The volume per atom and band gap of crystals that contain caesium

This table collects calculated values of volume per atom and band gap for 12 crystals that contain caesium. The calculations used r2SCAN as implemented in the unnamed plane-wave code. The formula alone fixes the mean atomic mass listed in the table.

```json
[
  {"crystal": "CsLaZrHfO6 (Cm)", "mean atomic mass (u)": 63.75, "volume per atom (Å³)": 14.52, "band gap (eV)": 3.593},
  {"crystal": "CsClO3 (R3m)", "mean atomic mass (u)": 43.27, "volume per atom (Å³)": 19.63, "band gap (eV)": 5.786},
  {"crystal": "Cs2AuSbBr6 (P4/mmm)", "mean atomic mass (u)": 106.40, "volume per atom (Å³)": 35.87, "band gap (eV)": 0.000},
  {"crystal": "Cs2S (P6_3/mmc)", "mean atomic mass (u)": 99.29, "volume per atom (Å³)": 38.40, "band gap (eV)": 2.700},
  {"crystal": "Cs2WBr6 (Fm-3m)", "mean atomic mass (u)": 103.23, "volume per atom (Å³)": 34.71, "band gap (eV)": 0.000},
  {"crystal": "Cs2O (Pnnm)", "mean atomic mass (u)": 93.94, "volume per atom (Å³)": 32.83, "band gap (eV)": 1.336},
  {"crystal": "Cs6InAs3 (P2_1/m)", "mean atomic mass (u)": 113.70, "volume per atom (Å³)": 40.73, "band gap (eV)": 1.040},
  {"crystal": "Cs2AuPCl6 (P4/mmm)", "mean atomic mass (u)": 70.65, "volume per atom (Å³)": 27.67, "band gap (eV)": 0.000},
  {"crystal": "Cs2PtBr3F3 (Fmm2)", "mean atomic mass (u)": 84.18, "volume per atom (Å³)": 29.23, "band gap (eV)": 1.843},
  {"crystal": "Cs2WBr3Cl3 (R-3m)", "mean atomic mass (u)": 88.41, "volume per atom (Å³)": 32.70, "band gap (eV)": 0.000},
  {"crystal": "CsRbF2 (P4/mmm)", "mean atomic mass (u)": 64.09, "volume per atom (Å³)": 24.99, "band gap (eV)": 5.903},
  {"crystal": "Cs2InAgBr3Cl3 (Fmm2)", "mean atomic mass (u)": 83.46, "volume per atom (Å³)": 31.50, "band gap (eV)": 1.096}
]
```

Among these crystals, Cs6InAs3 reaches the largest volume per atom. The crystal with the smallest volume per atom is CsLaZrHfO6. On the whole, the crystals with the larger volume per atom are also those with the higher mean atomic mass. CsClO3 and CsLaZrHfO6 form an exception. The volume per atom of CsClO3 (19.63 Å³) is larger than that of CsLaZrHfO6 (14.52 Å³). Even so, the mean atomic mass of CsClO3 (43.27 u) is lower than that of CsLaZrHfO6 (63.75 u). Of the crystals in the table, 3 contain oxygen. Their volume per atom averages 22.33 Å³, against 32.87 Å³ for the others.